**Calculated band gap and ionisation energy of films that contain oxygen**

The table below lists the band gap and ionisation energy of 11 films that contain oxygen, calculated with PBEsol+D3(BJ) in GPAW 26.7.0. All calculations use structures relaxed beforehand with PBEsol.

```
crystal,crystal structure,film,band gap (eV),ionisation energy (eV)
Bi2TeO2(101),I4/mmm,11.4 Å,0.61,3.9
Be3Te2O(110),–,"12 Å, O at the surface",0.68,4.2
GaInO3(10-10),P6_3/mmc,5.8 Å,1.32,6.4
Cd2As2SeO6(110),–,"11 Å, Se at the surface",1.59,6.2
Cd2As2SO6(110),–,"11 Å, S at the surface",1.82,6.7
Cd2As2O7(110),–,"11 Å, O at the surface",1.89,7.2
Ga3InO6(100),–,"12 Å, In at the surface",2.13,6.7
AlGaO3(11-20),R3c,9.8 Å,2.29,7.1
GeTe2O6(010),P2_1/c,6.9 Å,2.64,6.5
LiGaO2(001),P4_12_12,9.6 Å,2.70,6.4
SiO2(0001),P3_221,16.4 Å,3.95,8.1
```

Of all entries, SiO2(0001) has the largest band gap (3.95 eV) and Bi2TeO2(101) the smallest (0.61 eV). On the whole, the ionisation energy follows the band gap, with a larger band gap usually accompanied by a higher ionisation energy. Compared with Cd2As2O7(110), LiGaO2(001) has the larger band gap (2.70 eV against 1.89 eV), but its ionisation energy, 6.4 eV, is lower than the 7.2 eV of Cd2As2O7(110).